Computed minimum direct gaps, crystals of space group P6_3/mmc

For 8 crystals of space group P6_3/mmc, the table gives the minimum direct gaps as calculated with HSE06@PBE in GPAW. All structures come from a prior relaxation with PBEsol. The column for mean atomic mass comes from the formula alone.

| crystal | mean atomic mass (u) | minimum direct gap (eV) |
|---|---|---|
| MgF2 | 21 | 8.04 |
| NaCl | 29 | 6.10 |
| MgCl2 | 32 | 5.36 |
| Ba3SrNb2O9 | 55 | 5.34 |
| MgBr2 | 61 | 3.92 |
| Ba3Nb2PbO9 | 63 | 4.09 |
| AgBiO2 | 87 | 2.75 |
| MgI2 | 93 | 2.59 |

As a rule, where the mean atomic mass is higher, the minimum direct gap is smaller. One departure is seen for Ba3Nb2PbO9, whose mean atomic mass of 63 u is higher than the 61 u of MgBr2, while its minimum direct gap of 4.09 eV is larger than the 3.92 eV of MgBr2. The minimum direct gap ranges from 2.59 eV for MgI2 to 8.04 eV for MgF2. Each step down the group in MgF2 8.04 eV, MgCl2 5.36 eV, MgBr2 3.92 eV, MgI2 2.59 eV brings a drop in the minimum direct gap.